Calculated Fermi velocity, volume per atom and density of states near the Fermi level of crystals with the Heusler structure

Below are calculated values of the Fermi velocity, volume per atom and density of states near the Fermi level for 15 crystals with the Heusler structure. The method is r2SCAN, and the program is VASP.

```
crystal  mean Fermi velocity (×10⁵ m/s)  volume per atom (Å³)  DOS within 0.2 eV of the Fermi level (states/eV per atom)
CaCdAu2                             9.5                  21.1                                                      0.368
InNi2Ge                             6.7                  13.9                                                      0.363
LiGa2Pd                            11.2                  14.3                                                      0.213
LiMg2Hg                            11.6                  18.9                                                      0.240
AlCuPd2                             7.7                  13.6                                                      0.401
LiGa2Ni                            10.4                  12.5                                                      0.228
AlCu2Pt                            10.8                  13.1                                                      0.303
Lu2TlAg                             4.1                  23.8                                                      0.505
MgGaNi2                             5.4                  12.5                                                      0.591
TaAlNi2                             3.7                  13.1                                                      0.546
TiAlNi2                             3.2                  12.5                                                      0.817
TiInNi2                             3.1                  14.0                                                      0.827
InCuPd2                             8.5                  15.3                                                      0.386
FeNi2Sb                             4.1                  13.3                                                      0.620
ScPt2Sn                             7.0                  17.8                                                      0.485
```

Compare InNi2Ge with TiInNi2. Their values of volume per atom are close, at 13.9 Å³ and 14.0 Å³. Their values of Fermi velocity are not: 6.7 ×10⁵ m/s and 3.1 ×10⁵ m/s. The data give no clear trend between the volume per atom and the Fermi velocity. Among the crystals, 7 contain nickel. Their mean volume per atom is 13.1 Å³, against 17.2 Å³ for the rest.